**Calculated maximum gap near the Fermi level and maximum atomic spin moment for point defects in crystals that contain oxygen**

Below are the maximum gap near the Fermi level and maximum atomic spin moment of 10 point defects in crystals that contain oxygen, all calculated with PBE using CP2K. For the structures, I used the result of a relaxation with PBEsol done before these runs.

| crystal | crystal structure | defect | max. gap near the Fermi level (eV) | max. spin moment of an atom (μB) |
|---|---|---|---|---|
| NaMnO2 | P-1 | Mn vacancy, cell of 23 atoms | 0.69 | 3.679 |
| Zn2GeO4 | I-42d | Ge vacancy, cell of 27 atoms | 1.17 | 0.860 |
| ZrGePb2O6 | I4mm | 16.7% N | 1.45 | 0.793 |
| LiO | P-62m | N-doped, cell of 36 atoms | 0.98 | 0.673 |
| LiMgVO4 | Cmcm | Cd-doped, cell of 28 atoms | 2.90 | 0.609 |
| Si2N2O | Cmc2_1 | N vacancy, cell of 29 atoms | 1.66 | 0.422 |
| MgGa2O4 | Imma | Mg vacancy, cell of 27 atoms | 2.02 | 0.405 |
| Sr2ZrTiO6 | I4/m | Sr vacancy, cell of 29 atoms | 2.59 | 0.183 |
| Si2GeO6 | C2 | Ga-doped, cell of 36 atoms | 4.57 | 0.156 |
| YAlGaInO6 | R3 | Zn-doped, cell of 40 atoms | 2.95 | 0.136 |

The maximum gap near the Fermi level and the maximum atomic spin moment tend to move in opposite directions in this set. Against this trend, Cd-doped LiMgVO4 has a maximum atomic spin moment of 0.609 μB, which is larger than the 0.405 μB of the Mg vacancy in MgGa2O4, although its maximum gap near the Fermi level of 2.90 eV is larger than the 2.02 eV of the Mg vacancy in MgGa2O4. In this set, the Mn vacancy in NaMnO2 has the largest maximum atomic spin moment and Zn-doped YAlGaInO6 the smallest maximum atomic spin moment, with values of 3.679 μB and 0.136 μB.